**Crystals of space group P4mm that contain oxygen: calculated volume per atom and formation energy**

The table below lists the volume per atom and formation energy of 7 crystals of space group P4mm that contain oxygen, all calculated with SevenNet-0+D3(BJ) in SevenNet.

| crystal | volume per atom (Å³) | formation energy (eV/atom) |
|---|---|---|
| BaCaTi2O6 | 12.297 | -3.214 |
| K2TaNbO6 | 13.086 | -2.654 |
| SrTaNO2 | 13.363 | -2.476 |
| KNbSb2O6 | 16.334 | -1.708 |
| LiNbSb2O6 | 14.586 | -1.701 |
| NaNbSb2O6 | 14.663 | -1.696 |
| MgSn5O6 | 17.481 | -1.535 |

The two ends of the range in volume per atom are marked by MgSn5O6, with 17.481 Å³, and by BaCaTi2O6, with 12.297 Å³. Sorting the crystals by formation energy reveals a general tendency for the volume per atom to be larger where the formation energy is higher. Comparing LiNbSb2O6 with KNbSb2O6 shows a departure from the tendency: LiNbSb2O6 has the higher formation energy (-1.701 eV/atom versus -1.708 eV/atom) but the smaller volume per atom (14.586 Å³ versus 16.334 Å³). A steady rise of the volume per atom is seen in LiNbSb2O6 14.586 Å³, NaNbSb2O6 14.663 Å³, KNbSb2O6 16.334 Å³, a series whose members differ only in one element taken from successive rows of the same group.

These calculations do not settle whether every crystal listed can be made, and some of them have so far existed only on paper.